# Computed mean nearest-neighbour distance, band gap and ionisation energy of films that contain antimony

Calculated mean nearest-neighbour distance, band gap and ionisation energy of 11 films that contain antimony are collected in the table. All values were obtained with r2SCAN in VASP 6.6.1.

```
crystal	crystal structure	film	mean nearest-neighbour distance (Å)	band gap (eV)	ionisation energy (eV)
Al2InSbAs2(100)	Imm2	10.5 Å	2.51	0.9	5.13
In3SbAsP(010)	Imm2	4.4 Å	2.58	1.3	4.97
KSbS2(001)	C2/c	8.8 Å	2.61	1.6	4.77
InAlSb2(11-20)	R3m	6.7 Å	2.71	0.4	5.00
MgGeSb2(11-20)	P3m1	4.4 Å	2.60	1.0	5.30
Al5GaSb6(010)	Cm	19.8 Å	2.66	0.9	4.99
Ga2InSb3(100)	I-4m2	8.9 Å	2.68	0.7	4.70
Al2SbP(11-20)	R3m	4.1 Å	2.38	2.2	5.77
GaInSbP(11-20)	P3m1	4.2 Å	2.43	1.6	5.44
Ga4Sb3As(010)	Cm	10.6 Å	2.54	0.8	4.80
AlInSbP(11-20)	R3m	8.5 Å	2.47	1.4	5.31
```

A larger mean nearest-neighbour distance is, in most cases, accompanied by a lower ionisation energy. The trend does not hold for InAlSb2(11-20) and KSbS2(001). Although the mean nearest-neighbour distance of InAlSb2(11-20) is larger (2.71 Å compared with 2.61 Å), its ionisation energy is higher, at 5.00 eV against 4.77 eV. The 4 crystals that contain phosphorus have a mean ionisation energy of 5.37 eV, compared with 4.96 eV for the others. The ionisation energy is highest for Al2SbP(11-20) (5.77 eV) and lowest for Ga2InSb3(100) (4.70 eV).